## Crystals that contain antimony: computed Poisson's ratio and formation energy

Listed are 11 crystals that contain antimony with their Poisson's ratio and formation energy, all calculated with MACE-MPA-0 as implemented in MACE 0.3.16.

```
crystal      structure  Poisson's ratio  formation energy (eV/atom)
Fe2BSb            P2_1            0.359                        0.17
CdSnSb2          I-42d            0.368                       -0.04
InCu2Au2Sb        I4mm            0.387                       -0.06
AlSbP2              Cm            0.310                       -0.13
AlGaIn2Sb4       P-4m2            0.303                       -0.13
Ga2In2Sb3As       Amm2            0.298                       -0.15
AlCo2Sb         Pmn2_1            0.325                       -0.16
Al2InSb2As          Cm            0.303                       -0.21
Al2Ga2Sb3As         Pm            0.284                       -0.21
AlGa3Sb2P2        Amm2            0.280                       -0.27
Li12Bi3Sb        Pm-3m            0.179                       -0.56
```

- Crystals with a higher Poisson's ratio mostly have a higher formation energy as well, though not without exception.
- AlCo2Sb and AlGaIn2Sb4 go against this tendency: AlCo2Sb has the higher Poisson's ratio (0.325 against 0.303), yet its formation energy is lower (-0.16 eV/atom against -0.13 eV/atom).
- The formation energy ranges from -0.56 eV/atom for Li12Bi3Sb to 0.17 eV/atom for Fe2BSb.